Calculations with mBJ in VASP 6.6.1 gave the effective hole mass and minimum direct gap shown here. The set covers 10 crystals that contain lead. Relaxation of the structures preceded these runs and used r2SCAN. The mean atomic mass is not a calculated result. It follows from the formula.

| crystal | mean atomic mass (u) | hole mass (mₑ) | minimum direct gap (eV) |
|---|---|---|---|
| Rb2GePbO4 (C2) | 64.3 | 3.6 | 4.016 |
| Si2SnPbO8 (Imm2) | 42.5 | 1.8 | 2.807 |
| ZrSnPb2O6 (I4/m) | 72.0 | 0.9 | 3.481 |
| SrTi3Pb2O9 (Amm2) | 52.6 | 0.9 | 2.834 |
| ZrSnPb2O6 (Cm) | 72.0 | 0.8 | 3.492 |
| MgPbS2 (P3m1) | 73.9 | 0.8 | 2.475 |
| CaHf2PbO6 (Amm2) | 70.0 | 0.8 | 4.428 |
| TiSnPb2O6 (Fm-3m) | 67.7 | 0.7 | 3.333 |
| TaPb2BiO6 (C2/m) | 90.0 | 0.5 | 3.196 |
| MgPb4Se2S3 (Cm) | 110.7 | 0.3 | 1.667 |

The effective hole mass is largest for Rb2GePbO4 and smallest for MgPb4Se2S3. The two values are 3.6 mₑ and 0.3 mₑ. A higher mean atomic mass usually goes with a smaller effective hole mass in this table. ZrSnPb2O6 (I4/m) goes against this. Its mean atomic mass is higher than that of TiSnPb2O6 (72.0 u against 67.7 u). Yet its effective hole mass is larger (0.9 mₑ against 0.7 mₑ).